Here are effective electron mass, volume per atom, density and effective hole mass for 14 crystals of three elements. The calculations used PBEsol+D3(BJ) and were carried out in GPAW.

| crystal | structure | electron mass (mₑ) | volume per atom (Å³) | density (g/cm³) | hole mass (mₑ) |
|---|---|---|---|---|---|
| AlGa2Sb3 | P3m1 | 0.04 | 27.9 | 5.282 | 0.083 |
| GePbC2 | P-4m2 | 0.08 | 14.5 | 8.717 | 0.150 |
| BeHgS2 | R3m | 0.14 | 18.8 | 6.060 | 0.343 |
| CsSnAs | P6_3mc | 0.17 | 33.1 | 5.460 | 0.227 |
| AlGa2N3 | Cmc2_1 | 0.23 | 11.2 | 5.147 | 0.538 |
| ZnSnO2 | I4mm | 0.24 | 15.5 | 5.784 | 0.543 |
| InHF2 | P4/mmm | 0.28 | 16.1 | 3.971 | 0.565 |
| LiGaC | half-Heusler | 0.29 | 10.0 | 4.892 | 0.275 |
| LiZnP | half-Heusler | 0.31 | 14.7 | 3.903 | 0.224 |
| MgSiP2 | I-42d | 0.34 | 20.2 | 2.352 | 0.343 |
| CaMg2As2 | P-3m1 | 0.36 | 22.0 | 3.606 | 0.244 |
| Ga2SeS | P6_3mc | 0.44 | 21.9 | 4.747 | 0.275 |
| Cs2BrCl | P4/mmm | 0.51 | 34.0 | 4.661 | 0.923 |
| LiICl2 | R-3m | 1.28 | 28.8 | 2.956 | 1.178 |

- The density ranges from 2.352 g/cm³ for MgSiP2 to 8.717 g/cm³ for GePbC2.
- Crystals with a higher density mostly have a smaller effective electron mass.
- Ga2SeS and LiZnP run against this tendency. The density of Ga2SeS is higher, at 4.747 g/cm³ against 3.903 g/cm³. Yet its effective electron mass is larger, at 0.44 mₑ against 0.31 mₑ.